# The band gap, formation energy and mean nearest-neighbour distance of crystals of 5 elements

I ran PBEsol calculations in SIESTA for 10 crystals of 5 elements, and the table below gives the band gap, formation energy and mean nearest-neighbour distance that came out of them.

| crystal | band gap (eV) | formation energy (eV/atom) | mean nearest-neighbour distance (Å) |
|---|---|---|---|
| RbK2Ta3B2O12 (Amm2) | 2.58 | -2.79 | 1.848 |
| ZnCdSiGeO6 (R3) | 2.44 | -2.01 | 1.874 |
| SrCaZrRuO6 (Pmmm) | 0.00 | -2.75 | 2.137 |
| BaTiSnPbO6 (P4/nmm) | 2.76 | -2.42 | 2.146 |
| Na2LiSc3N3Cl3 (Cm) | 3.43 | -1.89 | 2.329 |
| Ga2InSbAsP (Pmn2_1) | 0.00 | -0.20 | 2.491 |
| Ga2InSbAsP (Pmm2) | 0.00 | -0.19 | 2.493 |
| AlNi2Cu3AgSn (Pmm2) | 0.00 | -0.08 | 2.622 |
| MgZnCdHgTe4 (Aem2) | 0.81 | -0.38 | 2.717 |
| La4Cu2AgHgSb8 (I-42m) | 0.00 | -0.71 | 2.991 |

The highest formation energy belongs to AlNi2Cu3AgSn and the lowest formation energy belongs to RbK2Ta3B2O12, with values of -0.08 eV/atom and -2.79 eV/atom. The formation energy follows the mean nearest-neighbour distance fairly well, in the sense that crystals whose mean nearest-neighbour distance is larger mostly have a higher formation energy too. La4Cu2AgHgSb8 and Ga2InSbAsP (Pmm2) go against the trend. With a mean nearest-neighbour distance of 2.991 Å, La4Cu2AgHgSb8 lies above Ga2InSbAsP (Pmm2) at 2.493 Å, while its formation energy is lower, at -0.71 eV/atom against -0.19 eV/atom. The mean formation energy is -2.49 eV/atom for the 4 crystals that contain oxygen and -0.57 eV/atom for all the others. These calculations do not settle whether each of these crystals can be made, and some of them exist only on paper.